**Electron affinity, ionisation energy and band gap of films with (0001) faces that contain oxygen**

Calculations with HSEsol in VASP gave the electron affinity, ionisation energy and band gap of 8 films with (0001) faces that contain oxygen. The table below shows the results. The calculations used structures relaxed beforehand with PBE.

```
crystal          crystal structure                     film  electron affinity (eV)  ionisation energy (eV)  band gap (eV)
SiO2(0001)                  P3_221                    9.2 Å                   4.501                     9.7          5.180
Al2O3(0001)                   R-3c                    4.4 Å                   1.913                     6.8          4.896
MgSnO3(0001)                     –  10 Å, Mg at the surface                   2.907                     7.4          4.487
MgZnSn2O6(0001)                  –  10 Å, Zn at the surface                   4.092                     8.2          4.074
CaMgSn2O6(0001)                  –  10 Å, Ca at the surface                   0.977                     4.8          3.824
MgCdSn2O6(0001)                  –  10 Å, Cd at the surface                   3.328                     6.9          3.564
GeO2(0001)                  P3_121                    5.8 Å                   5.989                     9.4          3.428
Cu3AgO2(0001)                    –   12 Å, O at the surface                   4.295                     6.3          2.019
```

Most crystals with a higher ionisation energy also show a larger electron affinity. The tendency does not hold for MgSnO3(0001) and Cu3AgO2(0001). The ionisation energy of MgSnO3(0001) is higher: 7.4 eV against 6.3 eV. But its electron affinity is smaller: 2.907 eV against 4.295 eV. Averaged over the 4 crystals that contain tin, the electron affinity is 2.826 eV. Averaged over the others, it is 4.175 eV. The electron affinity ranges from 0.977 eV for CaMgSn2O6(0001) to 5.989 eV for GeO2(0001).